VASP calculations at the PBEsol level gave the work function and density of states near the Fermi level of 11 single layers shown in the table.

| crystal | work function (eV) | DOS within 0.2 eV of the Fermi level (states/eV per atom) |
|---|---|---|
| TiPBr | 5.4 | 0.20 |
| TiVPbS6 | 6.0 | 0.26 |
| ZrTiVS6 | 5.7 | 0.50 |
| Cr3Te4 | 4.9 | 0.50 |
| TiWSe4 | 5.5 | 0.51 |
| Ta2NiS4 | 5.6 | 0.53 |
| MnTe | 4.2 | 0.68 |
| FeCl2 | 5.4 | 0.72 |
| RuO2 | 6.3 | 1.01 |
| CuI2 | 5.6 | 1.25 |
| YF | 3.0 | 1.72 |

The values show no clear connection between work function and density of states near the Fermi level. YF has the highest density of states near the Fermi level (1.72 states/eV per atom) and TiPBr the lowest (0.20 states/eV per atom).